Below are calculated values of the change in volume per atom, density of states near the Fermi level and distance to the site's neighbours for 14 point defects in crystals that contain platinum. The method is PBE, and the program is VASP.

```
crystal     crystal structure                                             defect  change in volume (%)  DOS within 0.4 eV of the Fermi level (states/eV per atom)  mean distance to neighbours (Å)
Al3Pt2                  P-3m1                         Ga-doped, cell of 30 atoms                 0.231                                                      0.196                             2.61
AlCuPt2                P4/mmm                         Ga-doped, cell of 32 atoms                 0.265                                                      0.226                             2.74
Cu3Pt              Cu3Au type                                           12.5% Pb                 2.062                                                      0.315                             2.73
Al2CoPt                P4/mmm                                           12.5% Pd                −0.154                                                      0.392                             2.79
TiPtSi2                Pmn2_1                                           12.5% Ge                 1.027                                                      0.431                             2.63
LiPt2Sn              P6_3/mmc                         Zn-doped, cell of 32 atoms                 0.177                                                      0.445                             3.08
GaInPt           half-Heusler                         Al-doped, cell of 24 atoms                −0.229                                                      0.450                             2.68
Zr2TiPtSi4                 Pm                                           12.5% Zn                −2.089                                                      0.484                             2.69
PtIrO4                P-42_1m                          P-doped, cell of 24 atoms                 4.266                                                      0.529                             2.13
CaPt2             cubic Laves                         In-doped, cell of 24 atoms                 1.716                                                      0.551                             2.73
Al2Ni3Pt3                Pmmm  12.5% Fe, +2.4% biaxial strain in the (001) plane                −0.042                                                      0.752                             2.62
FePt                   P4/mmm  6.25% Au, +1.6% biaxial strain in the (001) plane                 0.347                                                      0.777                             2.75
LiPdPt6                P4/mmm                         Ga-doped, cell of 32 atoms                 0.644                                                      1.058                             2.76
Ni3Pt              Cu3Au type                         Ag-doped, cell of 32 atoms                 0.353                                                      1.511                             2.61
```

Of all crystals in the table, P-doped PtIrO4 has the largest change in volume per atom, at 4.266 %. The smallest change in volume per atom belongs to Zr2TiPtSi4 with 12.5% Zn, at −2.089 %. For these crystals, the change in volume per atom and the distance to the site's neighbours appear unrelated.